Crystals of space group Imma: formation energy and lattice parameter a

The data set contains 15 crystals of space group Imma. For each, the formation energy and lattice parameter a were calculated with PBE+U, using VASP 6.6.1.

| crystal | formation energy (eV/atom) | a (Å) |
|---|---|---|
| NaNiSbO4 | −1.793 | 6.31 |
| NaLiFe2O4 | −1.853 | 6.06 |
| MnNiGeO4 | −1.858 | 6.05 |
| RbNiAgF5 | −2.201 | 6.26 |
| CsCoPdF5 | −2.271 | 6.70 |
| CsVWO6 | −2.331 | 7.13 |
| RbFePdF5 | −2.357 | 6.52 |
| KNi2F5 | −2.409 | 6.09 |
| MnAlInO4 | −2.474 | 6.01 |
| Mn2OF3 | −2.648 | 6.33 |
| RbInNiF6 | −2.751 | 7.48 |
| K2CrNiF7 | −2.896 | 7.60 |
| Mg3CoSi2O8 | −2.919 | 5.79 |
| Gd2GaSbO7 | −2.957 | 7.28 |
| LiHfVO4 | −3.106 | 6.02 |

These data do not suggest a clear dependence of the lattice parameter a on the formation energy. Values of the formation energy lie between −3.106 eV/atom, for LiHfVO4, and −1.793 eV/atom, for NaNiSbO4. A similar formation energy does not imply a similar lattice parameter a: K2CrNiF7 (−2.896 eV/atom, 7.60 Å) and Mg3CoSi2O8 (−2.919 eV/atom, 5.79 Å) are an example.